### Table: mean nearest-neighbour distance and elastic constant C13 for crystals of three elements

The table below gives the mean nearest-neighbour distance and elastic constant C13 of 12 crystals of three elements, all calculated with PET-OMat-S in UPET.

| crystal | mean nearest-neighbour distance (Å) | C13 (GPa) |
|---|---|---|
| GaInTe3 (P6_3/mmc) | 2.8660 | 24.64 |
| Cd6TeSe5 (P3m1) | 2.7004 | 28.78 |
| MnFeGe4 (I422) | 2.5377 | 51.66 |
| TaAl10Fe (P312) | 2.7187 | 73.42 |
| GaIn5Pt3 (I-4m2) | 2.7576 | 73.63 |
| HfC5N8 (I-4) | 1.4025 | 84.16 |
| Fe3Co3Pd (R3) | 2.4834 | 102.99 |
| MnFe2Co (P4/mmm) | 2.4479 | 155.17 |
| V5MoN6 (P-6m2) | 2.0788 | 170.38 |
| Ta2WN3 (P-6m2) | 2.2122 | 188.79 |
| Ta2NbN3 (P6_3/mmc) | 2.2330 | 199.58 |
| RuMo5N6 (P-3m1) | 2.1595 | 234.93 |

The elastic constant C13 ranges from 24.64 GPa for GaInTe3 to 234.93 GPa for RuMo5N6. Crystals with a larger mean nearest-neighbour distance mostly have a lower elastic constant C13, though not without exceptions.

Not every pair follows the tendency. Ta2NbN3 has a larger mean nearest-neighbour distance than HfC5N8 (2.2330 Å against 1.4025 Å), yet its elastic constant C13 of 199.58 GPa is higher than the 84.16 GPa of HfC5N8. Averaged over the 5 crystals that contain nitrogen, the elastic constant C13 is 175.57 GPa, against 72.90 GPa for the rest.